Mean nearest-neighbour distance and surface energy of films that contain gold: Calculated Values

The table lists the mean nearest-neighbour distance and surface energy of 9 films that contain gold, calculated with EAM in LAMMPS.

| crystal | crystal structure | film | mean nearest-neighbour distance (Å) | surface energy (J/m²) |
|---|---|---|---|---|
| NiAu2Pd(110) | P4/mmm | 6.2 Å | 2.6343 | 1.3 |
| TiAu4(101) | I4/m | 10.1 Å | 2.7658 | 1.2 |
| Cu5Au2(100) | C2/m | 8.7 Å | 2.5220 | 1.7 |
| Au3Pt(111) | Cu3Au type | 9.3 Å | 2.7510 | 0.6 |
| AgAu4(001) | Immm | 22.1 Å | 2.8074 | 1.2 |
| Cu9Au2Pt(0001) | P-3m1 | 6.4 Å | 2.5843 | 1.3 |
| AuPt(11-20) | WC type | 5.6 Å | 2.6429 | 1.6 |
| Au8Pt(001) | I4/mmm | 4.1 Å | 2.6880 | 1.1 |
| AuPd(110) | P4/nmm | 8.1 Å | 2.7292 | 1.3 |

- Of all entries, Cu5Au2(100) reaches the highest surface energy (1.7 J/m²) and Au3Pt(111) the lowest (0.6 J/m²).
- Crystals with a higher surface energy mostly have a smaller mean nearest-neighbour distance.
- AgAu4(001) and Au3Pt(111) run against this tendency: AgAu4(001) has the higher surface energy (1.2 J/m² against 0.6 J/m²), yet its mean nearest-neighbour distance is larger, 2.8074 Å against 2.7510 Å.